# Computed Fermi velocity, degree of spin polarisation near the Fermi level and net spin moment per atom of crystals of three elements

Each row is one of 10 crystals of three elements. The columns hold Fermi velocity, degree of spin polarisation near the Fermi level and net spin moment per atom. The values come from r2SCAN calculations run in the unnamed code. The structures used here come from an earlier relaxation with PBEsol.

```json
[
  {"crystal": "CoNi2Pt", "structure": "Cmmm", "mean Fermi velocity (×10⁵ m/s)": 3.39, "degree of spin polarisation (%)": 61.28, "net moment per atom (μB)": 0.94},
  {"crystal": "CoCuAg", "structure": "P3m1", "mean Fermi velocity (×10⁵ m/s)": 4.94, "degree of spin polarisation (%)": 55.14, "net moment per atom (μB)": 0.61},
  {"crystal": "GaCuO2", "structure": "P3m1", "mean Fermi velocity (×10⁵ m/s)": 1.54, "degree of spin polarisation (%)": 51.88, "net moment per atom (μB)": 0.05},
  {"crystal": "NbCrN2", "structure": "R-3m", "mean Fermi velocity (×10⁵ m/s)": 4.51, "degree of spin polarisation (%)": 31.96, "net moment per atom (μB)": 0.48},
  {"crystal": "TiCo2Cu", "structure": "P3m1", "mean Fermi velocity (×10⁵ m/s)": 3.44, "degree of spin polarisation (%)": 28.10, "net moment per atom (μB)": 0.87},
  {"crystal": "MnGaCo2", "structure": "Heusler", "mean Fermi velocity (×10⁵ m/s)": 2.30, "degree of spin polarisation (%)": 25.69, "net moment per atom (μB)": 1.08},
  {"crystal": "NbMnB2", "structure": "Amm2", "mean Fermi velocity (×10⁵ m/s)": 3.92, "degree of spin polarisation (%)": 20.27, "net moment per atom (μB)": 0.57},
  {"crystal": "TaCrN2", "structure": "R-3m", "mean Fermi velocity (×10⁵ m/s)": 4.96, "degree of spin polarisation (%)": 17.64, "net moment per atom (μB)": 0.48},
  {"crystal": "CoCu2Ru", "structure": "P3m1", "mean Fermi velocity (×10⁵ m/s)": 4.28, "degree of spin polarisation (%)": 16.66, "net moment per atom (μB)": 0.55},
  {"crystal": "MnGaNi2", "structure": "I4/mmm", "mean Fermi velocity (×10⁵ m/s)": 6.35, "degree of spin polarisation (%)": 2.05, "net moment per atom (μB)": 1.10}
]
```

The net spin moment per atom ranges from 0.05 μB for GaCuO2 to 1.10 μB for MnGaNi2. Sorting by net spin moment per atom gives no clear order in degree of spin polarisation near the Fermi level. The 3 crystals that contain manganese have a mean net spin moment per atom of 0.92 μB. The others have a mean of 0.57 μB.